# Calculated density, volume per atom and band gap: crystals of space group R-3m that contain phosphorus

The table below collects the density, volume per atom and band gap for 12 crystals of space group R-3m that contain phosphorus, computed with r2SCAN in VASP. The mean atomic mass column isn't a calculated result, since it simply follows from the formula.

| crystal | mean atomic mass (u) | density (g/cm³) | volume per atom (Å³) | band gap (eV) |
|---|---|---|---|---|
| Zn6AsP3 | 56.01 | 5.035 | 18.47 | 0.0 |
| Li4CdP2 | 28.87 | 2.525 | 18.99 | 0.9 |
| Li4PbP2 | 42.42 | 3.691 | 19.08 | 0.0 |
| GaP | 50.35 | 4.114 | 20.32 | 1.0 |
| Na4HgP2 | 50.64 | 3.245 | 25.96 | 1.2 |
| Ag3P | 88.65 | 5.502 | 26.76 | 1.2 |
| Ca2PI | 59.51 | 3.311 | 29.84 | 2.0 |
| SrP2C | 40.39 | 2.175 | 30.83 | 1.2 |
| K4ZnP2 | 40.53 | 1.972 | 34.13 | 1.3 |
| K4HgP2 | 59.85 | 2.778 | 35.77 | 1.3 |
| K4CdP2 | 47.25 | 2.173 | 36.11 | 1.2 |
| Ba2PBr | 96.38 | 4.255 | 37.61 | 1.5 |

There's a trend here: go to a larger volume per atom and the band gap tends to be larger too. One exception is K4CdP2 against Ca2PI: K4CdP2 has the larger volume per atom (36.11 Å³ against 29.84 Å³), yet its band gap is smaller, 1.2 eV against 2.0 eV. On average, the 3 crystals that contain potassium come to a volume per atom of 35.34 Å³, while the remaining crystals average 25.32 Å³. If we look down the volume per atom column, Ba2PBr has the largest volume per atom, 37.61 Å³, while Zn6AsP3 has the smallest volume per atom, 18.47 Å³.